### Calculated band gaps for crystals of space group Imm2

Here we list band gaps for 8 crystals of space group Imm2. The calculations used r2SCAN+rVV10 and were run in VASP 6.6.1. The structures used here come from an earlier relaxation with r2SCAN+D3(BJ). The column for mean atomic mass is taken from the formula. No calculation was needed for it.

| crystal | band gap (eV) | mean atomic mass (u) |
|---|---|---|
| AlB7N8 | 2.64 | 13 |
| AlB3As2N2 | 0.30 | 30 |
| WMo3Te2S6 | 0.43 | 77 |
| Mo2TeSe3 | 0.86 | 93 |
| VW3Se8 | 0.00 | 103 |
| Ta3MoSe8 | 0.00 | 106 |
| W3SnSe8 | 0.00 | 108 |
| TaW3Se8 | 0.00 | 114 |

Of the crystals listed, 5 contain selenium. On average their band gap is 0.17 eV. The other crystals average 1.12 eV. Crystals with a higher mean atomic mass mostly have a smaller band gap. There are exceptions. The trend does not hold for Mo2TeSe3 and AlB3As2N2. Mean atomic mass: 93 u for Mo2TeSe3, 30 u for AlB3As2N2. Band gap: 0.86 eV for Mo2TeSe3, 0.30 eV for AlB3As2N2. So Mo2TeSe3 has the higher mean atomic mass, but its band gap is larger.